The table below lists the maximum shift of a host atom and outward shift of the neighbours of 12 point defects in crystals that contain oxygen, all calculated with MACE-MPA-0+D3(BJ) in MACE 0.3.16.

```
crystal    crystal structure                                               defect  max. shift of a host atom (Å)  mean outward shift of neighbours (Å)
CdO                 wurtzite                         Cd vacancy, cell of 35 atoms                            0.8                                 0.258
PbGeO3      cubic perovskite                  Pb-on-Ge antisite, cell of 40 atoms                            0.3                                 0.149
ScAlO3                   R3c                          O vacancy, cell of 39 atoms                            0.2                                 0.134
Zn2Sn3O8              P6_3mc                         Sn vacancy, cell of 25 atoms                            0.6                                 0.123
Sr2ZrTiO6               I4/m                         Sr vacancy, cell of 39 atoms                            0.2                                 0.118
GaInCu2O4              P-3m1                         Cu vacancy, cell of 31 atoms                            0.1                                 0.041
Bi2SO2                I4/mmm                          S vacancy, cell of 24 atoms                            0.1                                 0.018
HfSnO4                  Cmmm  O vacancy (next to 2 Hf and 1 Sn), cell of 23 atoms                            0.7                                −0.118
Zn2CdO3                 P3m1            O vacancy (site 4 of 6), cell of 35 atoms                            0.5                                −0.184
Cu2SO4                  Fddd                          O vacancy, cell of 27 atoms                            0.3                                −0.240
Cs2PbO3                 Cmcm            O vacancy (3-fold site), cell of 35 atoms                            0.3                                −0.249
YVO4                I4_1/amd                          V vacancy, cell of 35 atoms                            1.7                                −0.441
```

Of all the entries, the Cd vacancy in CdO shows the largest outward shift of the neighbours (0.258 Å) and the V vacancy in YVO4 the smallest (−0.441 Å). Comparing the outward shift of the neighbours with the maximum shift of a host atom row by row, no consistent pattern shows up.